# Calculated formation energy, density and density of states near the Fermi level of crystals that contain tungsten

The formation energy, density and density of states near the Fermi level reported here for 11 crystals that contain tungsten are calculated values. They were obtained with Quantum ESPRESSO, using PW91.

| crystal | structure | formation energy (eV/atom) | density (g/cm³) | DOS within 0.2 eV of the Fermi level (states/eV per atom) |
|---|---|---|---|---|
| K2WCl6 | Fm-3m | -1.39 | 3.2 | 1.23 |
| Rb2WCl6 | Fm-3m | -1.41 | 3.5 | 1.34 |
| Cs2WCl6 | Fm-3m | -1.45 | 3.8 | 1.47 |
| WSi2 | I4/mmm | -0.29 | 9.7 | 0.09 |
| TiWGe | R3m | 0.14 | 10.4 | 1.06 |
| TiWC | R3m | -0.42 | 10.6 | 0.71 |
| ZrWC2 | P-6m2 | -0.45 | 10.8 | 0.17 |
| HfWN | P3m1 | -0.69 | 15.1 | 0.31 |
| TaWMo | P3m1 | -0.10 | 15.4 | 0.48 |
| TaW | R-3m | 0.32 | 17.2 | 0.93 |
| TaW | Cmmm | -0.06 | 17.8 | 0.75 |

The densities and formation energies in the table are broadly correlated: crystals with a higher density mostly show a higher formation energy. One deviation from the trend is found when HfWN is compared with WSi2: with a higher density (15.1 g/cm³ against 9.7 g/cm³), HfWN nevertheless has a formation energy that is lower (-0.69 eV/atom against -0.29 eV/atom). The tendency is also not followed by Cs2WCl6 and K2WCl6. A higher density is computed for Cs2WCl6 (3.8 g/cm³) than for K2WCl6 (3.2 g/cm³), whereas the formation energy of Cs2WCl6, -1.45 eV/atom, is lower than that of K2WCl6, -1.39 eV/atom. Along the series K2WCl6 3.2 g/cm³, Rb2WCl6 3.5 g/cm³, Cs2WCl6 3.8 g/cm³, in which one element is replaced by the one below it in the same group, the density increases at each step. Volumes calculated with PW91 are generally slightly larger than measured ones, so that the densities are slightly underestimated.